We calculated the densities of states near the Fermi level of 8 crystals of space group Imm2 with r2SCAN+rVV10 in VASP 6.6.1. The table gives the values. The mean atomic mass was derived from the formula of each crystal rather than calculated.

```
crystal     mean atomic mass (u)  DOS within 0.2 eV of the Fermi level (states/eV per atom)
Ga2InSbN2                     67                                                       0.16
TiNbVN3                       39                                                       0.44
ZrSi4Ge2C3                    38                                                       0.24
ScB3N4                        17                                                       0.08
Si4Ge2SnC3                    41                                                       0.14
Ge3C                          57                                                       0.06
WMo3N2                        83                                                       0.53
SiSn8C                        99                                                       0.20
```

The values did not reveal any clear link between the mean atomic mass and the density of states near the Fermi level. Among the crystals in the table, 4 contain carbon. Their mean density of states near the Fermi level came to 0.16 states/eV per atom, while the remaining crystals averaged 0.30 states/eV per atom. In this set, the density of states near the Fermi level was highest for WMo3N2, with 0.53 states/eV per atom, and lowest for Ge3C, with 0.06 states/eV per atom.